## Crystals of space group P-4m2: volumes per atom

This table holds volumes per atom of 10 crystals of space group P-4m2. None of it is measured. I calculated everything with PBEsol in VASP. The mean atomic mass column comes straight from the formula.

<table>
<tr><th>crystal</th><th>volume per atom (Å³)</th><th>mean atomic mass (u)</th></tr>
<tr><td>Ni3Pt3Sn2</td><td>14.4</td><td>124.84</td></tr>
<tr><td>Al4Sb3N</td><td>22.7</td><td>60.90</td></tr>
<tr><td>Zr3WO8</td><td>10.7</td><td>48.79</td></tr>
<tr><td>Sc2O3</td><td>12.6</td><td>27.58</td></tr>
<tr><td>ZrTi3Se8</td><td>22.4</td><td>72.22</td></tr>
<tr><td>TaPt2W5</td><td>15.8</td><td>186.29</td></tr>
<tr><td>InBP2</td><td>17.5</td><td>46.89</td></tr>
<tr><td>ZrSiGe2</td><td>24.4</td><td>66.14</td></tr>
<tr><td>In2CuAgS4</td><td>22.3</td><td>66.16</td></tr>
<tr><td>Ca2Ge3Pb3</td><td>24.2</td><td>114.96</td></tr>
</table>

The volume per atom ranges from 10.7 Å³ for Zr3WO8 to 24.4 Å³ for ZrSiGe2. There is no obvious link between the mean atomic mass and the volume per atom in these data.